Density of states near the Fermi level and net spin moment per atom for a set of films with (110) faces that contain iron

Table contents: density of states near the Fermi level and net spin moment per atom of 13 films with (110) faces that contain iron, from PBE calculations performed with GPAW.

```
crystal         crystal structure                    film  DOS within 0.2 eV of the Fermi level (states/eV per atom)  net moment per atom (μB)
Li3Al2Fe3(110)                  –  8 Å, Li at the surface                                                      0.711                     0.785
Fe2Ni5Ru3(110)                  –  9 Å, Fe at the surface                                                      1.298                     0.806
Al2Fe3Ni5(110)                  –  9 Å, Al at the surface                                                      0.787                     0.954
FeCoB(110)                   Fmmm                   7.2 Å                                                      0.757                     1.073
FeNi2Pt(110)                 Pmmm                   4.2 Å                                                      1.049                     1.233
Fe3CoB2(110)                 Fmm2                   5.4 Å                                                      0.809                     1.246
Fe3Ni5Ru2(110)                  –  9 Å, Ru at the surface                                                      1.068                     1.452
Fe2NiCu(110)               P4/mmm                   3.6 Å                                                      0.945                     1.662
Fe2CoCu(110)                 Pmmm                   6.2 Å                                                      1.189                     1.778
Fe4Ni3(110)                  C2/m                  11.8 Å                                                      1.016                     1.787
Fe3Co2Ni(110)              P4/mmm                   8.1 Å                                                      0.708                     2.098
FeRh(110)               CsCl type                   4.3 Å                                                      0.788                     2.158
Fe(110)                         –  8 Å, Fe at the surface                                                      1.197                     2.445
```

No clear relation between density of states near the Fermi level and net spin moment per atom is apparent in this set. Despite similar density of states near the Fermi level (0.787 states/eV per atom for Al2Fe3Ni5(110), 0.788 states/eV per atom for FeRh(110)), the net spin moment per atom differs markedly: 0.954 μB against 2.158 μB.